For 8 crystals of space group I-42m that contain tin, longitudinal speed of sound and lattice parameter c were computed. The method was PBEsol, and the program was the unnamed code. The table shows the results.

```json
[
  {"crystal": "ZnGa2SnN4", "longitudinal speed of sound (km/s)": 6.61, "c (Å)": 9.3140},
  {"crystal": "CaRu4Sn6", "longitudinal speed of sound (km/s)": 4.86, "c (Å)": 9.8037},
  {"crystal": "MgAg2SnS4", "longitudinal speed of sound (km/s)": 4.31, "c (Å)": 11.6135},
  {"crystal": "ZnAg2SnS4", "longitudinal speed of sound (km/s)": 4.31, "c (Å)": 11.8794},
  {"crystal": "MgAg2SnSe4", "longitudinal speed of sound (km/s)": 3.62, "c (Å)": 12.1206},
  {"crystal": "Ag2HgSnSe4", "longitudinal speed of sound (km/s)": 3.33, "c (Å)": 12.1220},
  {"crystal": "CdAg2SnTe4", "longitudinal speed of sound (km/s)": 3.21, "c (Å)": 12.7926},
  {"crystal": "CdAu2SnTe4", "longitudinal speed of sound (km/s)": 3.08, "c (Å)": 12.6505}
]
```

The longitudinal speed of sound is highest for ZnGa2SnN4 (6.61 km/s) and lowest for CdAu2SnTe4 (3.08 km/s). A higher longitudinal speed of sound mostly goes with a smaller lattice parameter c. CdAg2SnTe4 does not follow this. Its longitudinal speed of sound is higher than that of CdAu2SnTe4, 3.21 km/s against 3.08 km/s. Yet its lattice parameter c is larger: 12.7926 Å against 12.6505 Å. The mean longitudinal speed of sound is 3.76 km/s for the 5 crystals that contain silver. It is 4.85 km/s for the rest. Limitation: the calculations do not establish that each crystal can be made. Some are purely hypothetical.